The table below lists the density, maximum zone-centre phonon frequency without LO shift and mean nearest-neighbour distance of 17 crystals that contain vanadium, all calculated with PBE in the unnamed plane-wave code. These results do not show which of the crystals can be made, and some of them have only ever existed on paper.

| crystal | density (g/cm³) | max. phonon at Γ, no LO shift (cm⁻¹) | mean nearest-neighbour distance (Å) |
|---|---|---|---|
| Li2VF6 (P-31m) | 3.2 | 571 | 1.9121 |
| K4VSbO6 (P3) | 3.3 | 832 | 2.1223 |
| VSnS4 (Imma) | 3.7 | 320 | 2.4245 |
| V2SiC (P4/mmm) | 5.0 | 539 | 2.2735 |
| ZrVSi2 (Pmmm) | 5.3 | 400 | 2.6524 |
| TiV (Cmmm) | 5.4 | 193 | 2.6957 |
| Li2TaVO6 (R-3) | 5.6 | 855 | 1.9193 |
| NbVSi2 (Pmmm) | 5.7 | 421 | 2.5546 |
| VN (WC type) | 6.3 | 583 | 2.0621 |
| V3InN4 (Pm-3m) | 6.7 | 643 | 2.1607 |
| VSnPbC (Pmm2) | 7.0 | 620 | 2.2530 |
| V3As (Pm-3n) | 7.1 | 287 | 2.4351 |
| NbVN2 (P6_3/mmc) | 7.3 | 620 | 2.1175 |
| TaVO4 (P-4m2) | 8.0 | 680 | 1.9882 |
| VNi4Mo (C2/m) | 8.9 | 281 | 2.5288 |
| HfV2 (cubic Laves) | 9.5 | 250 | 2.7363 |
| V2MnCoBi2 (R3m) | 9.9 | 285 | 2.4991 |

A larger mean nearest-neighbour distance mostly comes with a lower maximum zone-centre phonon frequency without LO shift in this table, though not in every case. Counterexample: K4VSbO6, mean nearest-neighbour distance 2.1223 Å, maximum zone-centre phonon frequency without LO shift 832 cm⁻¹, against Li2VF6, mean nearest-neighbour distance 1.9121 Å, maximum zone-centre phonon frequency without LO shift 571 cm⁻¹. The mean nearest-neighbour distance is larger for K4VSbO6, the maximum zone-centre phonon frequency without LO shift higher. For mean nearest-neighbour distance, the extremes are HfV2 (2.7363 Å), with the largest value, and Li2VF6 (1.9121 Å), with the smallest value.